Here we give the density and lattice parameter a for 9 crystals of space group P-6. These are calculated values, obtained with rev-vdW-DF2 in VASP 6.6.1. Keep in mind that the mean atomic mass is taken from the formula and is not an output of the calculations.

```
crystal     density (g/cm³)  mean atomic mass (u)  a (Å)
AlIn2B3N6             4.048                  31.1  5.104
GaIn2B3N6             4.322                  34.7  5.128
AlIn2B3P6             3.182                  39.6  6.355
ZrCrN2                6.588                  42.8  5.130
Ga3In2BN6             4.689                  44.5  5.562
ZrMoN2                7.638                  53.8  5.267
AlIn2B3As6            4.443                  61.5  6.651
TaVN2                10.472                  65.0  5.067
ZrWN2                10.723                  75.8  5.269
```

No clear relation between lattice parameter a and mean atomic mass shows up in this table. Down the group, the lattice parameter a rises at each step: ZrCrN2 5.130 Å, ZrMoN2 5.267 Å, ZrWN2 5.269 Å.